## Table of lattice parameter c and lattice parameter b for crystals of space group Iba2

The table lists the lattice parameter c and lattice parameter b of 6 crystals of space group Iba2, calculated with PET-OMAD-S in UPET.

```
crystal   c (Å)  b (Å)
SiC      5.4099  5.456
GeC      5.6993  5.689
GeB      6.1159  6.342
SiGe     6.7482  6.766
SiSn     7.3007  7.280
GeSn     7.4578  7.461
```

Of all entries, the largest lattice parameter c belongs to GeSn (7.4578 Å) and the smallest lattice parameter c to SiC (5.4099 Å). Sorting the table by lattice parameter c gives the same order as sorting it by lattice parameter b, with no exceptions.